The table lists the maximum gap near the Fermi level, distance to the site's neighbours, change in volume per atom and substitution energy of 9 lead-doped crystals, which we calculate with PBEsol in the unnamed plane-wave code.

<table>
<tr><th>crystal</th><th>crystal structure</th><th>defect</th><th>max. gap near the Fermi level (eV)</th><th>mean distance to neighbours (Å)</th><th>change in volume (%)</th><th>substitution energy (eV)</th></tr>
<tr><td>Sc2Ge2Te4Se</td><td>Cm</td><td>Pb-doped, cell of 36 atoms</td><td>0.54</td><td>3.09</td><td>1.99</td><td>2.7</td></tr>
<tr><td>SrYCuSe3</td><td>Cmcm</td><td>Pb-doped, cell of 36 atoms</td><td>0.94</td><td>2.84</td><td>3.07</td><td>2.8</td></tr>
<tr><td>Ga2S3</td><td>Cc</td><td>Pb-doped, cell of 30 atoms</td><td>1.05</td><td>2.70</td><td>3.35</td><td>2.1</td></tr>
<tr><td>SnS2</td><td>I4_1/amd</td><td>Pb-doped, cell of 24 atoms</td><td>0.43</td><td>2.67</td><td>1.42</td><td>1.3</td></tr>
<tr><td>Sc2GaInN4</td><td>P2_1/m</td><td>Pb-doped, cell of 32 atoms</td><td>0.83</td><td>2.32</td><td>3.68</td><td>3.5</td></tr>
<tr><td>MgGaInO4</td><td>R3m</td><td>Pb-doped, cell of 28 atoms</td><td>1.14</td><td>2.32</td><td>2.29</td><td>2.2</td></tr>
<tr><td>ScTaO4</td><td>P2/c</td><td>Pb-doped, cell of 24 atoms</td><td>2.11</td><td>2.28</td><td>3.69</td><td>7.6</td></tr>
<tr><td>ZnGa2O4</td><td>spinel</td><td>Pb-doped, cell of 28 atoms</td><td>1.38</td><td>2.26</td><td>5.08</td><td>4.4</td></tr>
<tr><td>Ba2SnO4</td><td>I4/mmm</td><td>Pb-doped, cell of 35 atoms</td><td>2.27</td><td>2.15</td><td>1.55</td><td>2.7</td></tr>
</table>

In most cases a higher substitution energy comes with a larger change in volume per atom. Pb-doped Sc2Ge2Te4Se departs from this tendency. Its substitution energy is higher than that of Pb-doped Ga2S3 (2.7 eV against 2.1 eV), but its change in volume per atom is smaller (1.99 % against 3.35 %). Pb-doped ScTaO4 gives the highest substitution energy, 7.6 eV. At the other end, Pb-doped SnS2 gives 1.3 eV.

Each defect is neutral, and its energy takes the pure elements as the source and sink of the exchanged atoms.